**A look at crystals of space group Pnnm that contain sulfur through their density and lattice parameter a**

For 7 crystals of space group Pnnm that contain sulfur, we calculated the density and lattice parameter a with r2SCAN, using the unnamed code. The results are collected in the table that follows.

```
crystal  density (g/cm³)  a (Å)
MgNb2S4             4.43   5.80
AlS                 2.11   5.54
GaS                 3.70   5.48
InS                 4.91   4.71
RuS2                5.95   4.56
FeS2                4.93   4.43
Bi2SO2              8.86   3.92
```

The density and the lattice parameter a are broadly linked in an inverse way, in that crystals with a higher density mostly show a smaller lattice parameter a. The tendency does not hold everywhere. Compared with AlS, MgNb2S4 has a higher density (4.43 g/cm³ against 2.11 g/cm³) but a larger lattice parameter a (5.80 Å against 5.54 Å).